Here we compare 9 films with (100) faces. For each one the table gives the electron affinity and surface energy. The values come from PBEsol calculations in VASP.

| crystal | crystal structure | film | electron affinity (eV) | surface energy (J/m²) |
|---|---|---|---|---|
| CdSeO4(100) | Pmn2_1 | 9.9 Å | 5.812 | 0.356 |
| Al4InAs2P3(100) | Imm2 | 6.0 Å | 5.105 | 0.895 |
| GaInO3(100) | C2/m | 6.3 Å | 4.858 | 0.475 |
| Ga2In3Sb5(100) | C2 | 10.1 Å | 4.052 | 0.604 |
| HfTiO4(100) | C2/m | 15.2 Å | 3.801 | 1.068 |
| GaB2N3(100) | Imm2 | 8.2 Å | 3.713 | 1.752 |
| LiInO2(100) | I4_1/amd | 6.5 Å | 3.646 | 0.786 |
| BaLa2Cl8(100) | C2/m | 4.2 Å | 3.450 | 0.272 |
| Sc2O3(100) | C2/m | 11.3 Å | 2.822 | 0.999 |

We find no clear link between the electron affinity and the surface energy in these crystals. GaB2N3(100) and LiInO2(100) match closely in electron affinity, at 3.713 eV and 3.646 eV. In surface energy they differ clearly, with 1.752 J/m² and 0.786 J/m².